Computed surface energy and mean nearest-neighbour distance across films with (110) faces

We report the surface energy and mean nearest-neighbour distance of 15 films with (110) faces, calculated at the EAM level with LAMMPS.

<table>
<tr><th>crystal</th><th>crystal structure</th><th>film</th><th>surface energy (J/m²)</th><th>mean nearest-neighbour distance (Å)</th></tr>
<tr><td>AlCo(110)</td><td>CsCl type</td><td>8.0 Å</td><td>2.8</td><td>2.4016</td></tr>
<tr><td>Fe4Ni(110)</td><td>I4/m</td><td>13.3 Å</td><td>1.8</td><td>2.4354</td></tr>
<tr><td>Fe2CoNi(110)</td><td>Pmmm</td><td>8.1 Å</td><td>1.6</td><td>2.4813</td></tr>
<tr><td>CoNiCu(110)</td><td>I4mm</td><td>7.0 Å</td><td>1.8</td><td>2.4846</td></tr>
<tr><td>Fe3Ni2(110)</td><td>I4/mmm</td><td>3.5 Å</td><td>1.7</td><td>2.4855</td></tr>
<tr><td>Cu(110)</td><td>fcc</td><td>5.1 Å</td><td>1.5</td><td>2.4875</td></tr>
<tr><td>FeNi(110)</td><td>P4/mmm</td><td>5.1 Å</td><td>1.7</td><td>2.4900</td></tr>
<tr><td>FeNi2Pt(110)</td><td>Imma</td><td>4.2 Å</td><td>2.2</td><td>2.4905</td></tr>
<tr><td>Co2Ag(110)</td><td>I4/mmm</td><td>5.7 Å</td><td>1.4</td><td>2.5078</td></tr>
<tr><td>Co2NiPd(110)</td><td>Pmmm</td><td>8.3 Å</td><td>1.7</td><td>2.5116</td></tr>
<tr><td>CoAg(110)</td><td>P4/nmm</td><td>7.7 Å</td><td>1.3</td><td>2.5185</td></tr>
<tr><td>Fe2PdPt(110)</td><td>Pmmm</td><td>8.7 Å</td><td>2.0</td><td>2.5425</td></tr>
<tr><td>NiPt(110)</td><td>P4/mmm</td><td>5.7 Å</td><td>2.5</td><td>2.5514</td></tr>
<tr><td>TaMo2(110)</td><td>Fmmm</td><td>5.3 Å</td><td>2.5</td><td>2.6536</td></tr>
<tr><td>Ta(110)</td><td>bcc</td><td>21.1 Å</td><td>2.0</td><td>2.8269</td></tr>
</table>

The highest surface energy in the table belongs to AlCo(110) (2.8 J/m²), the lowest to CoAg(110) (1.3 J/m²). The tabulated values show no consistent link between surface energy and mean nearest-neighbour distance. On average, surface energy is 2.2 J/m² for the 3 crystals that contain platinum and 1.8 J/m² for the rest.